### Density and mean nearest-neighbour distance of crystals of space group P3m1

For 8 crystals of space group P3m1, the table gives density and mean nearest-neighbour distance as calculated with PBE in SIESTA 5.4.2. Mean atomic masses are taken from the formula and are not results of the calculations.

| crystal | density (g/cm³) | mean atomic mass (u) | mean nearest-neighbour distance (Å) |
|---|---|---|---|
| AlGa2InSb4 | 5.0 | 96.0 | 2.732 |
| Mg3BiSb | 4.8 | 80.7 | 2.962 |
| AlGaSbAs | 4.5 | 73.3 | 2.569 |
| Mg2Zn3Hg3S8 | 4.8 | 68.9 | 2.459 |
| Ca2AsBr | 3.1 | 58.7 | 2.906 |
| SiSnC | 4.6 | 52.9 | 2.102 |
| AlGaIn2N4 | 5.8 | 47.8 | 2.022 |
| Ga3PN2 | 5.0 | 44.7 | 2.061 |

Of the crystals in the table, Mg3BiSb has the largest mean nearest-neighbour distance, 2.962 Å, and AlGaIn2N4 the smallest mean nearest-neighbour distance, 2.022 Å. The mean nearest-neighbour distance and the mean atomic mass tend to rise together: a crystal whose mean nearest-neighbour distance is larger usually has a higher mean atomic mass. Against the trend, the mean atomic mass of Ca2AsBr (58.7 u) is lower than that of AlGaSbAs (73.3 u), even though the mean nearest-neighbour distance of Ca2AsBr is larger, 2.906 Å against 2.569 Å.

With PBE, volumes usually come out slightly larger than measured, which makes the densities slightly too low.